Crystals of space group Pmmm that contain nitrogen: volume per atom, minimum optical phonon frequency and maximum zone-centre phonon frequency without LO shift

The values below are calculated with PET-OMat-S in UPET 0.3.1 and cover the volume per atom, minimum optical phonon frequency and maximum zone-centre phonon frequency without LO shift of 7 crystals of space group Pmmm that contain nitrogen.

| crystal | volume per atom (Å³) | min. optical phonon at Γ (cm⁻¹) | max. phonon at Γ, no LO shift (cm⁻¹) |
|---|---|---|---|
| Sr2Tl2PN | 29.3 | −167 | 400 |
| YSc2InN4 | 12.8 | 112 | 589 |
| YSc2GaN4 | 12.0 | −136 | 597 |
| ZrHf2RuN4 | 11.4 | −126 | 600 |
| Sc2GaInN4 | 11.6 | −60 | 602 |
| YSc2AlN4 | 11.7 | −181 | 630 |
| YSc2BN4 | 11.1 | −612 | 714 |

The maximum zone-centre phonon frequency without LO shift mostly decreases as the volume per atom increases: a larger volume per atom usually comes with a lower maximum zone-centre phonon frequency without LO shift. The tendency does not hold for YSc2AlN4 and ZrHf2RuN4. With a volume per atom of 11.7 Å³, YSc2AlN4 exceeds ZrHf2RuN4 (11.4 Å³) in this respect, but its maximum zone-centre phonon frequency without LO shift of 630 cm⁻¹ is higher than that of ZrHf2RuN4, which is 600 cm⁻¹. Of all crystals listed, Sr2Tl2PN shows the largest volume per atom, at 29.3 Å³, while YSc2BN4 shows the smallest, at 11.1 Å³. In the series YSc2BN4 11.1 Å³, YSc2AlN4 11.7 Å³, YSc2GaN4 12.0 Å³, YSc2InN4 12.8 Å³, where only one element moves down its group, the volume per atom rises at every step.

A negative frequency in this table stands for an imaginary mode and indicates that the crystal is not stable in the structure considered. Calculations of this kind do not show whether all of these crystals can be made, and some of them exist only on paper.